# Properties of crystals that contain lanthanum: volume per atom and density

Using the unnamed code, the volume per atom and density of 12 crystals that contain lanthanum were calculated with r2SCAN. The results are tabulated below. Values of mean atomic mass are taken from the formula and were not calculated.

```
crystal      structure  volume per atom (Å³)  density (g/cm³)  mean atomic mass (u)
La2YAl3O9        P-3m1                 10.58              6.2                 39.44
LaAl2BiO6          R32                 10.84              7.6                 49.78
LaNi2B2C        I4/mmm                 11.63              6.9                 48.32
LaGa2Ag3O6        C2/m                 13.96              6.9                 58.16
LaN2            I4/mmm                 14.46              6.4                 55.64
La2BC3            Amm2                 17.99              5.0                 54.11
La3Pt3As4        I-43d                 22.60              9.6                130.17
LaNi              Cmcm                 22.72              7.2                 98.80
LaMg2In9         P-3m1                 25.40              6.7                101.74
La3MgO           Pm-3m                 26.91              5.6                 91.41
La2SeS          P4/mmm                 27.03              6.0                 97.21
La3GdPt4Bi4      P-43m                 27.29             11.1                182.52
```

Crystals with a higher mean atomic mass mostly have a larger volume per atom as well. One exception is given by La3Pt3As4 and La3MgO, with values of mean atomic mass of 130.17 u and 91.41 u and values of volume per atom of 22.60 Å³ and 26.91 Å³. Here the crystal with the higher mean atomic mass, La3Pt3As4, has the smaller volume per atom.